**Project table of crystals of three elements with volume per atom and density**

Below are calculated volume per atom and density for 8 crystals of three elements. The method throughout is RPBE+U, and the code is VASP. Unlike the other columns, the mean atomic mass is simply worked out from the formula.

```
crystal     structure  volume per atom (Å³)  mean atomic mass (u)  density (g/cm³)
LaPtBi   half-Heusler                  28.9                   181             10.4
AlCuO2           P4mm                  11.2                    31              4.5
DyPtBi   half-Heusler                  26.6                   189             11.8
LuPtBi   half-Heusler                  25.3                   193             12.7
HfSnO4           R-3m                  11.3                    60              8.8
ZnSiN2            R3m                  10.6                    30              4.8
ZnCO3            R-3c                   9.7                    25              4.3
CuScO2         P4/mmm                  11.0                    35              5.3
```

Of all the entries, LuPtBi has the highest density, at 12.7 g/cm³, and ZnCO3 has the lowest, at 4.3 g/cm³. Crystals with a higher mean atomic mass tend to have a higher density as well, though this is a tendency and not a strict rule. An exception to watch for is AlCuO2. Its mean atomic mass of 31 u is above the 30 u of ZnSiN2, and still its density (4.5 g/cm³) is lower than that of ZnSiN2 (4.8 g/cm³). It may look odd that AlCuO2 is less dense than ZnSiN2 while its atoms are heavier. The explanation is the volume per atom: 11.2 Å³ for AlCuO2 against 10.6 Å³ for ZnSiN2. Since density is mean atomic mass over volume per atom, the extra room more than makes up for the heavier atoms. Split the table in two: the 3 crystals that contain bismuth average 11.6 g/cm³ in density, and the rest average 5.5 g/cm³.